Below are calculated values of density and minimum optical phonon frequency for 12 crystals that contain phosphorus. All calculations used SevenNet-l3i5 in SevenNet 0.13.0.

| crystal | density (g/cm³) | min. optical phonon at Γ (cm⁻¹) |
|---|---|---|
| NbP (WC type) | 6.4 | 321 |
| Al3SbAsP (Cm) | 3.4 | 85 |
| Ga2InAsP2 (Cm) | 4.6 | 83 |
| Ta2VWP4 (P3m1) | 9.9 | 81 |
| Zr6P5C (C2/m) | 5.6 | 80 |
| In3AsP2 (I-4m2) | 4.9 | 62 |
| Al2Ga3As4P (R3m) | 4.3 | 44 |
| Al4GaSb3P2 (R3m) | 3.9 | 39 |
| Hg3AsP (P-6m2) | 8.8 | -31 |
| YAu2P2 (I4/mmm) | 9.7 | -57 |
| Sn2Pb4P2O13 (Imm2) | 8.1 | -375 |
| MgP2O6 (C2/m) | 2.8 | -454 |

In this table, the minimum optical phonon frequency and the density show no clear relation. NbP has the highest minimum optical phonon frequency in the table, 321 cm⁻¹, and MgP2O6 the lowest, -454 cm⁻¹. Where the phonon table shows a negative frequency, read it as imaginary. Such a frequency shows that the structure is not stable in this form. Caveat: these results do not establish that every crystal here can be made. Some exist only on paper.